## The maximum zone-centre phonon frequencies without LO shift of crystals that contain iron from calculation

The calculations used MACE-MPA-0 as implemented in MACE 0.3.16. They were carried out for 14 crystals that contain iron. The table gives the resulting maximum zone-centre phonon frequencies without LO shift. Mean atomic masses come from the formulas alone. No calculation was needed for them.

```
crystal            max. phonon at Γ, no LO shift (cm⁻¹)  mean atomic mass (u)
LaFePtSn2 (I-4m2)                                   181                125.45
Fe3Pb (Fm-3m)                                       191                 93.68
MnFeNi3Pd3 (P4mm)                                   238                 75.77
FeNi3Pd2 (P4mm)                                     243                 74.13
Mn2CdFe4Ge (R-3m)                                   276                 64.79
Fe3As (Pm-3n)                                       298                 60.61
Fe2Co3Ni3 (P4mm)                                    247                 58.07
Fe4Co3Ni (P4/mmm)                                   263                 57.36
Mn2Fe3 (Fmmm)                                       235                 55.48
Fe3Si (Fm-3m)                                       293                 48.91
YFeBC (P4mm)                                       1067                 41.89
FeCoB (Pbcm)                                        535                 41.86
FeNiB (Cm)                                          520                 41.78
CrFe2B3 (Amm2)                                      774                 32.69
```

The highest maximum zone-centre phonon frequency without LO shift in the table belongs to YFeBC, with 1067 cm⁻¹. The lowest belongs to LaFePtSn2, with 181 cm⁻¹. The table shows a tendency. A higher maximum zone-centre phonon frequency without LO shift usually comes with a lower mean atomic mass. An exception appears with Mn2CdFe4Ge and Mn2Fe3. With 276 cm⁻¹, Mn2CdFe4Ge has the higher maximum zone-centre phonon frequency without LO shift, while Mn2Fe3 has 235 cm⁻¹. The mean atomic mass of Mn2CdFe4Ge, 64.79 u, is higher than the 55.48 u of Mn2Fe3. The mean maximum zone-centre phonon frequency without LO shift is 724 cm⁻¹ for the 4 crystals that contain boron. For the rest it is 246 cm⁻¹.